**Maximum atomic spin moment and gap between filled and empty levels calculated for point defects in crystals that contain fluorine**

The values in the table were obtained from PBEsol+U calculations in SIESTA and cover the maximum atomic spin moment and gap between filled and empty levels of 7 point defects in crystals that contain fluorine. Before these calculations, the structures were relaxed with r2SCAN.

\begin{tabular}{lrrrr}
\hline
crystal & crystal structure & defect & max. spin moment of an atom (μB) & gap between filled and empty levels (eV) \\
\hline
Ba2CuO2F & R-3m & Mg-doped, cell of 42 atoms & 0.33 & 0.2 \\
KNiF3 & cubic perovskite & Ni vacancy, cell of 39 atoms & 1.75 & 0.0 \\
NiF2 & rutile & Cu-doped, cell of 24 atoms & 1.76 & 2.1 \\
Cr2F5 & C2/c & Cu interstitial, cell of 29 atoms & 3.79 & 0.1 \\
Rb2MnF4 & I4/mmm & Bi-doped, cell of 28 atoms & 4.64 & 0.7 \\
MnF2 & P4\_2/mnm & Fe-doped, cell of 24 atoms & 4.67 & 2.0 \\
MnSb2F12 & – & 16.7\% Sn, sheet & 4.68 & 0.1 \\
\hline
\end{tabular}

The largest maximum atomic spin moment in the table was found for MnSb2F12 with 16.7% Sn (4.68 μB), the smallest maximum atomic spin moment for Mg-doped Ba2CuO2F (0.33 μB). The maximum atomic spin moment did not follow the gap between filled and empty levels in any clear way across these crystals.